The table holds calculated density of states near the Fermi level and outward shift of the neighbours. It covers 16 point defects in crystals that contain nitrogen. The calculations used PBE in VASP.

| crystal | crystal structure | defect | DOS within 0.4 eV of the Fermi level (states/eV per atom) | mean outward shift of neighbours (Å) |
|---|---|---|---|---|
| ZrTiN | Pmn2_1 | Ti vacancy, cell of 23 atoms | 0.65 | 0.1 |
| Ti3TaN4 | P-3m1 | Ta-on-Ti antisite (site 2 of 2), cell of 32 atoms | 0.64 | 0.0 |
| TiMo3N4 | P-6m2 | Mo vacancy (site 1 of 2), +1.5% biaxial strain in the (0001) plane, cell of 31 atoms | 0.49 | 0.0 |
| WMo3N4 | P-6m2 | N vacancy (next to 3 Mo and 3 W), cell of 31 atoms | 0.44 | 0.0 |
| ZrTi2N3 | P-3m1 | N vacancy (next to 6 Ti), cell of 23 atoms | 0.44 | 0.1 |
| ZrTiN2 | P4/mmm | Ti-on-Zr antisite, cell of 32 atoms | 0.43 | 0.0 |
| ScTi3N4 | Pm-3m | N vacancy (next to 2 Sc and 4 Ti), cell of 31 atoms | 0.40 | 0.1 |
| ZrNbCN | P4/mmm | C vacancy, cell of 31 atoms | 0.39 | 0.1 |
| Zr2Hf3N5 | C2/m | N vacancy (next to 3 Hf and 3 Zr), cell of 29 atoms | 0.34 | 0.0 |
| ZrN | I4/mmm | Zr vacancy, +3% biaxial strain in the (001) plane, cell of 31 atoms | 0.34 | 0.1 |
| Ti2CN | R-3m | N-on-C antisite, cell of 28 atoms | 0.34 | 0.0 |
| HfTiN2 | P-6m2 | Hf vacancy, cell of 35 atoms | 0.30 | 0.1 |
| Zr2HfN3 | P-3m1 | Hf-on-Zr antisite (site 2 of 2), cell of 36 atoms | 0.27 | 0.0 |
| ZrHf2CN2 | I4/mmm | Zr vacancy, cell of 29 atoms | 0.25 | 0.1 |
| TaNbN2 | Pm | N vacancy (next to 5 Ta), cell of 23 atoms | 0.24 | 0.0 |
| In2AsN | R3m | As vacancy, cell of 27 atoms | 0.14 | -0.2 |

The density of states near the Fermi level does not predict the outward shift of the neighbours here. No clear tendency is visible. The density of states near the Fermi level ranges from 0.14 states/eV per atom for the As vacancy in In2AsN to 0.65 states/eV per atom for the Ti vacancy in ZrTiN. Of the crystals listed, 8 contain titanium. Mean density of states near the Fermi level: 0.46 states/eV per atom. Mean for the remainder: 0.30 states/eV per atom.